Table of formation energy and mean nearest-neighbour distance for crystals of two elements

This data set lists the formation energy and mean nearest-neighbour distance of 12 crystals of two elements, all calculated with PBEsol in the unnamed plane-wave code.

| crystal | formation energy (eV/atom) | mean nearest-neighbour distance (Å) |
|---|---|---|
| Ge3As4 (P6_3/m) | 0.22 | 2.47 |
| V2C (Fd-3m) | -0.44 | 1.99 |
| BaSe3 (C2/m) | -1.03 | 2.80 |
| ErAu (Cmcm) | -0.90 | 2.96 |
| ThSi2 (I4_1/amd) | -0.68 | 2.62 |
| TiGe (NiAs type) | -0.47 | 2.60 |
| NbRh (P4/mmm) | -0.43 | 2.77 |
| LaMg3 (Fm-3m) | -0.13 | 3.22 |
| RuMo2 (CdI2 type) | 0.20 | 2.64 |
| SnO2 (P6_322) | -1.29 | 1.93 |
| WP2 (Pa-3) | 0.35 | 2.34 |
| ScOs2 (P6_3/mmc) | -0.36 | 2.68 |

The formation energies do not follow the mean nearest-neighbour distances in any clear way across this set. Of all entries, LaMg3 has the largest mean nearest-neighbour distance, at 3.22 Å, while SnO2 has the smallest mean nearest-neighbour distance, at 1.93 Å.